The volume per atom, density of states near the Fermi level, density and net spin moment per atom of 14 crystals that contain nitrogen were computed with VASP 6.6.1, using r2SCAN, and are shown in the following table.

```
crystal     structure  volume per atom (Å³)  DOS within 0.2 eV of the Fermi level (states/eV per atom)  density (g/cm³)  net moment per atom (μB)
GdN         rock salt                 15.37                                                       0.03              9.2                       3.5
Fe3PdN          Pm-3m                 11.45                                                       0.64              8.4                       1.8
CrN         rock salt                  9.21                                                       0.29              6.0                       1.5
HfCr3N4         Pm-3m                  9.89                                                       0.20              8.2                       1.1
Hf2Cr3CN4        R-3m                 10.30                                                       0.19              9.4                       0.9
TaCrN2         P4/mmm                 10.06                                                       0.41             10.8                       0.7
ZrNbV2N4       P4/mmm                 10.51                                                       0.50              6.8                       0.5
HfNbV2N4       P4/mmm                 10.35                                                       0.45              8.6                       0.5
Hf3CrN4         Pm-3m                 11.12                                                       0.26             12.0                       0.4
HfTiCrN3         Imm2                 10.17                                                       0.30              8.7                       0.4
Zr2HfCrN4        C2/m                 11.22                                                       0.33              8.7                       0.3
TaCr2CN2         Amm2                  9.12                                                       0.23              9.9                       0.2
TiAl3N4         P-43m                 10.95                                                       0.49              3.5                       0.1
Ta2Nb2CrN5      P-6m2                 10.40                                                       0.25             10.7                       0.1
```

For this set of crystals, the net spin moment per atom and the density appear to vary independently of each other.